Crystals with the cubic perovskite structure, calculated elastic constant C44 and mean nearest-neighbour distance

The elastic constant C44 and mean nearest-neighbour distance given here for 6 crystals with the cubic perovskite structure were calculated, with revPBE as the method and SIESTA 5.4.2 as the code.

```
crystal	C44 (GPa)	mean nearest-neighbour distance (Å)
GeSiO3	178.25	1.968
CaSiO3	196.92	1.970
SiPbO3	191.01	2.046
LaScO3	78.28	2.219
ScGaO3	7.17	2.220
BaTaO3	76.89	2.242
```

At the top of the range in mean nearest-neighbour distance sits BaTaO3 with 2.242 Å, and at the bottom GeSiO3 with 1.968 Å. As a rule, the elastic constant C44 tends to be lower where the mean nearest-neighbour distance is larger. Against the tendency, the elastic constant C44 of CaSiO3 is higher than that of GeSiO3 (196.92 GPa against 178.25 GPa), even though CaSiO3 has the larger mean nearest-neighbour distance (1.970 Å against 1.968 Å).